**Exercise: density of states near the Fermi level and degree of spin polarisation near the Fermi level for a set of crystals of space group P4/mmm**

The values in the table were not taken from experiment but calculated with LDA in FLEUR MaX-R8.1: they gave the density of states near the Fermi level and degree of spin polarisation near the Fermi level of 14 crystals of space group P4/mmm. The mean atomic mass in the table was not a result of the calculations but followed directly from the formula. The calculations said nothing about whether every one of these crystals can be synthesised. Some are known only as predictions.

| crystal | mean atomic mass (u) | DOS within 0.2 eV of the Fermi level (states/eV per atom) | degree of spin polarisation (%) |
|---|---|---|---|
| Fe2CoNi | 57 | 1.59 | 36.2 |
| Mn2Fe5Co3 | 57 | 1.37 | 11.5 |
| NbAlCo6 | 59 | 1.27 | 20.6 |
| AlCo6W | 71 | 1.18 | 15.5 |
| Fe5Co3Ni2 | 57 | 1.18 | 64.1 |
| ScMn2CrN | 44 | 1.14 | 0.3 |
| ScTa2Fe | 116 | 1.05 | 1.3 |
| Mn2CrGaN | 49 | 1.00 | 11.6 |
| Fe5Co3Pt2 | 85 | 0.98 | 34.3 |
| ZrTa2Fe | 127 | 0.97 | 4.0 |
| HfTa2Fe | 149 | 0.88 | 0.6 |
| Fe5Co3Pd2 | 67 | 0.85 | 48.3 |
| Mn6ZnGeC2 | 49 | 0.85 | 17.7 |
| Ta2MnFe | 118 | 0.71 | 45.7 |

The degree of spin polarisation near the Fermi level was highest for Fe5Co3Ni2 and lowest for ScMn2CrN, with values of 64.1 % and 0.3 %. We found no clear connection between mean atomic mass and degree of spin polarisation near the Fermi level among these crystals. Taking only the 7 crystals that contain cobalt, we obtained a mean degree of spin polarisation near the Fermi level of 32.9 %, compared with 11.6 % for all others.